**Table of minimum direct gaps: crystals that contain zinc**

The following table gives minimum direct gaps for 12 crystals that contain zinc. These are calculated values, obtained with VASP at the MS2 level. All structures were first relaxed at the PBE level. Unlike the other columns, the mean atomic mass is fixed by the formula and not calculated.

<table>
<tr><th>crystal</th><th>structure</th><th>mean atomic mass (u)</th><th>minimum direct gap (eV)</th></tr>
<tr><td>La2Ti3ZnO10</td><td>I-4m2</td><td>40</td><td>2.703</td></tr>
<tr><td>Cs2Zn3SeN2</td><td>P6/mmm</td><td>71</td><td>0.448</td></tr>
<tr><td>MgZnO2</td><td>P3m1</td><td>30</td><td>1.594</td></tr>
<tr><td>ZnPbSeS</td><td>Pmm2</td><td>96</td><td>0.605</td></tr>
<tr><td>Zn2SeS</td><td>P3m1</td><td>60</td><td>1.760</td></tr>
<tr><td>ZnS</td><td>NiAs type</td><td>49</td><td>1.923</td></tr>
<tr><td>Mg2Zn4SeS5</td><td>P3m1</td><td>46</td><td>2.232</td></tr>
<tr><td>Mg5ZnO6</td><td>P2/m</td><td>24</td><td>3.785</td></tr>
<tr><td>ZnAlInO4</td><td>Imma</td><td>39</td><td>2.142</td></tr>
<tr><td>Zn3CdO4</td><td>Cm</td><td>47</td><td>0.319</td></tr>
<tr><td>Zn4S3O</td><td>P-43m</td><td>47</td><td>1.253</td></tr>
<tr><td>LaZnPO</td><td>P4/nmm</td><td>63</td><td>0.861</td></tr>
</table>

The largest minimum direct gap belongs to Mg5ZnO6 (3.785 eV) and the smallest to Zn3CdO4 (0.319 eV). A higher mean atomic mass tends to go with a smaller minimum direct gap, although not in every case. Mg2Zn4SeS5 and MgZnO2 are an exception: the mean atomic mass of Mg2Zn4SeS5 is higher (46 u against 30 u), but its minimum direct gap of 2.232 eV is larger than that of MgZnO2 (1.594 eV). Averaged over the 3 crystals that contain magnesium, the minimum direct gap is 2.537 eV. For the others the mean is 1.335 eV.

These results say nothing about whether every crystal listed can be synthesised. Some are known only from calculation.